### Crystals of space group Pmm2 that contain nitrogen compared by density, band gap and lattice parameter a

The density, band gap and lattice parameter a of 11 crystals of space group Pmm2 that contain nitrogen were calculated with optB88-vdW, using CP2K, and are collected in the table. The mean atomic mass is not a calculated result. It follows from the formula.

```
crystal    density (g/cm³)  mean atomic mass (u)  band gap (eV)   a (Å)
Zr2BrN2Cl              4.4                    54           1.83  3.5856
AlB3P2N2               2.3                    19           0.60  3.0534
Hf2TaNbN4             12.8                    86           0.00  3.0513
AlB3Sb2N2              4.4                    41           0.00  3.4122
TaNbN2                11.4                    75           0.00  2.8958
AlB7N8                 2.3                    13           2.97  2.5839
Zr2TaNbN4              9.3                    64           0.00  3.0810
Hf2BrN2Cl              6.9                    83           2.30  3.5291
Ti2TaNbN4              8.7                    53           0.00  2.9625
AlB3As2N2              3.5                    30           0.38  3.1585
Ti2BrN2Cl              3.8                    40           0.65  3.3234
```

The band gap increases steadily down the group in Ti2BrN2Cl 0.65 eV, Zr2BrN2Cl 1.83 eV, Hf2BrN2Cl 2.30 eV. Where the band gap is larger, the density is mostly lower. Compare Hf2BrN2Cl with AlB3As2N2: the band gap is 2.30 eV and 0.38 eV respectively, so Hf2BrN2Cl has the larger band gap, yet its density is higher (6.9 g/cm³ against 3.5 g/cm³). The tendency also fails for Zr2BrN2Cl and AlB3P2N2. Although Zr2BrN2Cl has the larger band gap of the two (1.83 eV, against 0.60 eV for AlB3P2N2), its density is higher: 4.4 g/cm³ as opposed to 2.3 g/cm³. Crystals that contain niobium (4 of them) have an average band gap of 0.00 eV, and the others one of 1.25 eV.